The density and volume per atom of elemental crystals from calculation

Table 1 lists the density and volume per atom of 11 elemental crystals. I calculated all values with PBEsol+SOC in the unnamed code.

```
crystal  structure  density (g/cm³)  volume per atom (Å³)
Cs             bcc             2.04                 107.9
Ba             bcc             3.92                  58.1
Bi            R-3m             9.81                  35.4
Sb            R-3m             6.69                  30.2
Sn        I4_1/amd             7.35                  26.8
In          I4/mmm             7.48                  25.5
Ga            C2/c             6.41                  18.1
Ta             bcc            16.99                  17.7
Nb             bcc             8.80                  17.5
Ag             fcc            10.75                  16.7
Pd             fcc            12.11                  14.6
```

The density and the volume per atom broadly run against each other in this table. A higher density usually comes with a smaller volume per atom. I find a departure from this tendency in Bi and Ga. The density is 9.81 g/cm³ for Bi and 6.41 g/cm³ for Ga, so it is higher for Bi, yet the volume per atom of Bi, 35.4 Å³, is larger than the 18.1 Å³ of Ga. That Bi is denser than Ga even though its volume per atom is larger is explained by the masses of its atoms, which average 208.98 u compared with 69.72 u for Ga. At 16.99 g/cm³, the density of Ta is the highest in the table. The lowest density, 2.04 g/cm³, belongs to Cs.